Calculations with PBEsol in CP2K 2026.2 gave the maximum atomic spin moments listed here for 11 crystals that contain hafnium. All structures had first been relaxed with PBE. Unlike the other columns, the mean atomic mass was fixed by the formula alone.

```
crystal,mean atomic mass (u),max. spin moment of an atom (μB)
HfV2O6 (P-3m1),42,1.319
Sr2HfRuO6 (P4/mcc),55,0.000
HfCrMoN3 (I4mm),61,0.000
HfVO4 (I4_1md),49,1.168
Hf3NbFe8 (P3m1),90,2.033
HfCoNiSi2 (C2),70,0.257
Hf2Ti2VSi3 (Pm),73,0.576
ZrHf2V (Imm2),125,1.809
HfV3O8 (P-4m2),38,1.242
HfTi2MoO8 (P422),42,1.827
CaHfRu2O6 (R32),52,0.733
```

No clear relation between maximum atomic spin moment and mean atomic mass showed up in this table. The maximum atomic spin moment of ZrHf2V (1.809 μB) was close to that of HfTi2MoO8 (1.827 μB), yet their mean atomic mass differed clearly, 125 u against 42 u.